Crystals that contain zirconium compared by densities of states near the Fermi level

We take 12 crystals that contain zirconium and compare their densities of states near the Fermi level, calculated with AM05 using VASP. We used structures already relaxed with PBE and did not relax them again. The mean atomic mass column comes from the formula alone, not from the calculations.

| crystal | structure | DOS within 0.2 eV of the Fermi level (states/eV per atom) | mean atomic mass (u) |
|---|---|---|---|
| ZrTa2 | cubic Laves | 2.11 | 151.0 |
| ZrMoTe8 | P422 | 0.32 | 120.8 |
| ZrTaSiGe | Pmm2 | 0.44 | 93.2 |
| ZrHf3C4 | R-3m | 0.15 | 84.3 |
| ZrHfN2 | P-6m2 | 0.28 | 74.4 |
| Zr3N | P6_322 | 0.67 | 71.9 |
| Zr2HfN3 | P-3m1 | 0.32 | 67.2 |
| Zr2WC3 | I4/mmm | 0.38 | 67.1 |
| ZrN | rock salt | 0.33 | 52.6 |
| Zr3TiN4 | Pm-3m | 0.40 | 47.2 |
| Zr2TiN3 | P-3m1 | 0.35 | 45.4 |
| ZrTi3VN5 | I4mm | 0.53 | 35.6 |

Knowing the density of states near the Fermi level here tells you little about the mean atomic mass.